Each row is one of 9 crystals that contain tellurium, with its calculated density, Debye temperature and elastic constant C44. The method was MACE-MPA-0, and the program was MACE 0.3.16.

| crystal | structure | density (g/cm³) | elastic Debye temperature (K) | C44 (GPa) |
|---|---|---|---|---|
| K3NaTe2O6 | P-3 | 3.5 | 247 | 11 |
| CaTiTeO2 | P4/mmm | 4.5 | 323 | 4 |
| Zn5Te4S | R3m | 5.2 | 219 | 18 |
| In2CdTe4 | I-4 | 5.4 | 152 | 19 |
| FeNi2TeO6 | R3 | 5.9 | 498 | 54 |
| LaTlTe2 | R-3m | 6.4 | 152 | 16 |
| ZnTe | rock salt | 6.7 | 210 | 21 |
| VMoTe2 | P-3m1 | 7.7 | 257 | 65 |
| Pt3SnTe8 | P-3m1 | 8.8 | 186 | 27 |

The highest density belongs to Pt3SnTe8 (8.8 g/cm³), and the lowest density to K3NaTe2O6 (3.5 g/cm³). Sort the rows by density, and the elastic constant C44 mostly rises along with it.

Exceptions exist. Take LaTlTe2: its density, 6.4 g/cm³, is higher than that of In2CdTe4, 5.4 g/cm³. Yet its elastic constant C44, 16 GPa, is lower than that of In2CdTe4, 19 GPa. A further exception: ZnTe has a higher density than FeNi2TeO6 (6.7 g/cm³ vs. 5.9 g/cm³), but its elastic constant C44 is lower (21 GPa vs. 54 GPa).